For 6 crystals of space group Pm-3m, bulk modulus, density and mean nearest-neighbour distance were computed using HISS in the unnamed plane-wave code, and the results are collected below.

```
crystal,bulk modulus (GPa),density (g/cm³),mean nearest-neighbour distance (Å)
Ta3VC4,365.43,12.8,2.19
TaV3C4,358.76,8.6,2.10
Y3GaO,92.23,5.7,2.53
Y3AlO,91.42,4.9,2.55
Y3InO,88.41,6.1,2.58
Y3ScO,69.02,4.6,2.66
```

Of all entries, Y3ScO has the largest mean nearest-neighbour distance (2.66 Å) and TaV3C4 the smallest (2.10 Å). The bulk modulus mostly runs against the mean nearest-neighbour distance here, with some exceptions. Compare Ta3VC4 with TaV3C4. The mean nearest-neighbour distance of Ta3VC4 is 2.19 Å, that of TaV3C4 2.10 Å, and yet the bulk modulus of Ta3VC4 (365.43 GPa) is higher than that of TaV3C4 (358.76 GPa). The series Y3AlO 2.55 Å, Y3GaO 2.53 Å, Y3InO 2.58 Å follows one element down its group, and the mean nearest-neighbour distance goes up and down.